# Results on entropy at 298 K, lattice parameter a and heat capacity at 300 K for crystals of the CsCl type

The following table gives calculated values for 6 crystals of the CsCl type. The entropy at 298 K, lattice parameter a and heat capacity at 300 K were computed with PET-OMAD-S, and all runs were performed with UPET.

\begin{tabular}{lrrr}
\hline
crystal & entropy at 298 K (J/(K·mol of atoms)) & a (Å) & isobaric heat capacity at 300 K (J/(K·mol of atoms)) \\
\hline
SrHg & 54 & 3.91 & 26 \\
MgHg & 46 & 3.44 & 25 \\
CaHg & 48 & 3.72 & 25 \\
InRh & 37 & 3.19 & 25 \\
YMg & 37 & 3.76 & 24 \\
TiRu & 27 & 3.04 & 23 \\
\hline
\end{tabular}

On the whole, entropy at 298 K and lattice parameter a move in the same direction across the table, although individual crystals depart from this. This does not hold for MgHg and YMg. The entropy at 298 K is 46 J/(K·mol of atoms) for MgHg and 37 J/(K·mol of atoms) for YMg, while the lattice parameter a is 3.44 Å and 3.76 Å, so the lattice parameter a of MgHg is smaller. A distinction can be drawn between the 3 crystals that contain mercury, with a mean lattice parameter a of 3.69 Å, and the rest, with 3.33 Å. Of the crystals in the table, SrHg has the largest lattice parameter a, at 3.91 Å, and TiRu the smallest, at 3.04 Å.